Below are electron affinity and ionisation energy for 13 films with (111) faces. All numbers come from r2SCAN calculations run in GPAW. Relaxation of the structures was done separately, with PBEsol, before the runs listed here.

| crystal | crystal structure | film | electron affinity (eV) | ionisation energy (eV) |
|---|---|---|---|---|
| PbF2(111) | fluorite | 3.4 Å | 3.0 | 6.915 |
| Si4Cl(111) | – | 13 Å, H-capped, Cl at the surface | 4.8 | 5.885 |
| Si4F(111) | – | 13 Å, H-capped, F at the surface | 5.7 | 6.741 |
| Si4Br(111) | – | 13 Å, H-capped, Br at the surface | 4.5 | 5.534 |
| Si(111) | diamond | 6.3 Å, H-capped | 3.4 | 5.062 |
| Li8Ag2O5(111) | – | 13 Å, Ag at the surface | 4.3 | 4.598 |
| Ge(111) | diamond | 9.8 Å, H-capped | 3.9 | 4.648 |
| Li2O(111) | antifluorite | 15.9 Å | 0.7 | 4.139 |
| Cs2HfCl6(111) | Fm-3m | 11.9 Å | 2.4 | 7.182 |
| LaB6(111) | Pm-3m | 4.8 Å | 3.8 | 4.130 |
| Si4H(111) | – | 13 Å, H-capped, H at the surface | 3.7 | 4.907 |
| Li3As(111) | Cu3Au type | 4.5 Å | 4.0 | 4.245 |
| Mg2Sn(111) | antifluorite | 15.6 Å | 2.9 | 3.405 |

For these entries, electron affinity and ionisation energy appear unrelated. The 3 crystals that contain lithium have a mean ionisation energy of 4.327 eV. The others average 5.441 eV.